The minimum direct gaps given below for 12 crystals that contain scandium come from calculations with G0W0@PBE in VASP 6.6.1. The geometries used here come from earlier relaxations with PBE. The mean atomic mass needs no calculation, as it follows from the formula alone.

```
crystal            minimum direct gap (eV)  mean atomic mass (u)
BaSc2Si2 (P4mm)                        1.3                    57
Sc2BeP2Te (P-6m2)                      2.4                    48
ScAl2In3N6 (P31m)                      1.9                    44
YSc2InN4 (P4mm)                        1.2                    44
Sc2SeO2 (I4/mmm)                       3.4                    40
Sc2AlInN4 (Pmmm)                       1.9                    36
Sc3GaN4 (P-43m)                        2.9                    33
ScGaO3 (R3c)                           5.2                    33
ScAl2InO6 (P-3m1)                      4.7                    31
YScAl2O6 (Imm2)                        6.1                    28
Sc3AlO6 (R3)                           6.8                    26
NaScF4 (R-3m)                         10.7                    24
```

The minimum direct gap is largest for NaScF4 (10.7 eV) and smallest for YSc2InN4 (1.2 eV). On the whole, crystals with a higher mean atomic mass tend to have a smaller minimum direct gap, although the trend is not without exceptions. Sc2BeP2Te and ScAl2In3N6 go against this tendency: with a mean atomic mass of 48 u, Sc2BeP2Te exceeds ScAl2In3N6 (44 u) in this respect, yet its minimum direct gap, 2.4 eV, is larger than that of ScAl2In3N6, 1.9 eV.